**Calculated maximum atomic spin moment and maximum gap near the Fermi level for point defects in crystals that contain oxygen**

The table below lists the maximum atomic spin moment and maximum gap near the Fermi level of 10 point defects in crystals that contain oxygen, all calculated with TPSS in VASP. Before these calculations, the structures had been relaxed with a different method, PBE.

| crystal | crystal structure | defect | max. spin moment of an atom (μB) | max. gap near the Fermi level (eV) |
|---|---|---|---|---|
| KO | P-62m | Cl-doped, cell of 36 atoms | 0.26 | 2.82 |
| ZrTi3O8 | P1 | Li interstitial, cell of 25 atoms | 0.29 | 2.57 |
| SiGe2SnO8 | Cmm2 | Ge vacancy (site 1 of 2), cell of 23 atoms | 0.58 | 1.58 |
| Al2GaInO6 | R3 | Pb-doped, cell of 40 atoms | 0.23 | 1.49 |
| SnSiO4 | P2 | Sb-doped, cell of 36 atoms | 0.20 | 1.37 |
| TiO2 | P4_2/mnm | Ag-doped, cell of 48 atoms | 0.32 | 1.14 |
| BaSrTi2O6 | I4mm | 16.7% As | 0.35 | 0.58 |
| Na5MnO4 | Pmn2_1 | 12.5% N | 3.42 | 0.35 |
| InNi2SbO6 | R3 | Sb vacancy, cell of 39 atoms | 1.54 | 0.24 |
| AlFeBi2O6 | R3 | Pb-doped, cell of 30 atoms | 3.98 | 0.22 |

As a rough rule, crystals with a larger maximum atomic spin moment here tend to have a smaller maximum gap near the Fermi level, though not in every case. For the Li interstitial in ZrTi3O8 and Sb-doped SnSiO4, the maximum atomic spin moment is 0.29 μB and 0.20 μB, and the maximum gap near the Fermi level is 2.57 eV and 1.37 eV. Here the crystal with the larger maximum atomic spin moment has the larger maximum gap near the Fermi level, against the tendency. Of all the entries, Sb-doped SnSiO4 has the smallest maximum atomic spin moment (0.20 μB), while Pb-doped AlFeBi2O6 has the largest (3.98 μB).